# Maximum gap near the Fermi level, distance to the site's neighbours and change in volume per atom of point defects in crystals that contain silicon

Below are maximum gap near the Fermi level, distance to the site's neighbours and change in volume per atom of 9 point defects in crystals that contain silicon. None of the values is measured. They were computed in VASP with r2SCAN.

```
crystal    crystal structure                      defect  max. gap near the Fermi level (eV)  mean distance to neighbours (Å)  change in volume (%)
Si3Sn                    R3m                    14.3% As                                0.46                           2.4264                -2.183
SiGe2SnO8               C2/m                    12.5% Cl                                1.20                           2.4842                19.916
SiO2                  rutile                     12.5% H                                3.23                           1.9268                 3.454
Si3Ge3N8                Imm2   S-doped, cell of 28 atoms                                1.30                           2.2386                 5.059
Mg2Si           antifluorite  Cu-doped, cell of 48 atoms                                0.43                           2.6740                -1.064
Si7Ge                     Pm                     7.14% P                                0.24                           2.3575                -1.053
HfSiO4              I4_1/amd                      25% Na                                4.63                           2.3535                 3.602
SiN2                    Pa-3  Sb-doped, cell of 24 atoms                                2.99                           2.1454                 7.600
TiPtSi          half-Heusler  Au-doped, cell of 24 atoms                                1.09                           2.5884                 0.749
```

No crystal here exceeds Cu-doped Mg2Si in distance to the site's neighbours, at 2.6740 Å. None falls below SiO2 with 12.5% H, at 1.9268 Å. The trend is negative. A larger distance to the site's neighbours usually comes with a smaller maximum gap near the Fermi level. Not every pair fits. For Au-doped TiPtSi, the distance to the site's neighbours is 2.5884 Å, larger than the 2.3575 Å of Si7Ge with 7.14% P. Its maximum gap near the Fermi level of 1.09 eV is larger than the 0.24 eV of Si7Ge with 7.14% P. Si7Ge with 7.14% P and HfSiO4 with 25% Na match closely in distance to the site's neighbours (2.3575 Å, 2.3535 Å). They part clearly in maximum gap near the Fermi level (0.24 eV, 4.63 eV).